**Calculated volume per atom and lattice parameter c for crystals of space group P-6 that contain antimony**

Using UPET and PET-OMat-S, I worked out the volume per atom and lattice parameter c of 8 crystals of space group P-6 that contain antimony. The results are gathered in the table. The mean atomic mass in the table follows from the formula alone, not from any calculation.

<table>
<tr><th>crystal</th><th>mean atomic mass (u)</th><th>volume per atom (Å³)</th><th>c (Å)</th></tr>
<tr><td>Hf6AlBSb</td><td>137</td><td>19.5</td><td>3.58</td></tr>
<tr><td>Ca3Au3Sb2P</td><td>110</td><td>23.3</td><td>4.29</td></tr>
<tr><td>Ca3Ag3Sb2P</td><td>80</td><td>23.5</td><td>4.42</td></tr>
<tr><td>Mg5Co9Sb7</td><td>72</td><td>17.1</td><td>4.07</td></tr>
<tr><td>Ca3Ag3SbP2</td><td>70</td><td>22.0</td><td>4.32</td></tr>
<tr><td>Mn3Co3SbAsP</td><td>63</td><td>13.3</td><td>3.61</td></tr>
<tr><td>Mn6AlBSb</td><td>54</td><td>12.7</td><td>3.10</td></tr>
<tr><td>Ti6AlBSb</td><td>50</td><td>16.3</td><td>3.40</td></tr>
</table>

Crystals with a larger volume per atom mostly turn out to have a larger lattice parameter c as well. The tendency does not hold for Hf6AlBSb compared with Mg5Co9Sb7. Although the volume per atom of Hf6AlBSb is larger (19.5 Å³ against 17.1 Å³), its lattice parameter c, 3.58 Å, is smaller than the 4.07 Å of Mg5Co9Sb7. Of all the crystals in the table, Ca3Ag3Sb2P has the largest lattice parameter c, 4.42 Å. The smallest lattice parameter c, 3.10 Å, belongs to Mn6AlBSb. Averaging the lattice parameter c gives 4.34 Å for the 3 crystals that contain calcium and 3.55 Å for all the others.